### Crystals that contain bromine compared by volume per atom, band gap and density

Using VASP at the PBEsol level, the volume per atom, band gap and density were obtained for 9 crystals that contain bromine. They are listed below.

| crystal | structure | volume per atom (Å³) | band gap (eV) | density (g/cm³) |
|---|---|---|---|---|
| RbBr | P6_3/mmc | 49.7 | 4.1 | 2.8 |
| KBr | rock salt | 35.3 | 4.3 | 2.8 |
| HCBr3 | P6_3 | 24.4 | 3.7 | 3.4 |
| LiBr | rock salt | 19.8 | 5.0 | 3.6 |
| RbBr | Amm2 | 35.1 | 4.0 | 3.9 |
| RbBr | P4mm | 35.1 | 3.9 | 3.9 |
| Si3Br | P4/mmm | 17.3 | 0.0 | 3.9 |
| ScBr | rock salt | 20.7 | 0.0 | 5.0 |
| AgBr | rock salt | 22.8 | 0.5 | 6.8 |

Averaged over the 3 crystals that contain rubidium, the band gap is 4.0 eV, against 2.2 eV for the rest. The density tends to fall as the band gap rises. LiBr and RbBr (P6_3/mmc) go against this: LiBr has the larger band gap (5.0 eV against 4.1 eV), yet its density is higher (3.6 g/cm³ against 2.8 g/cm³).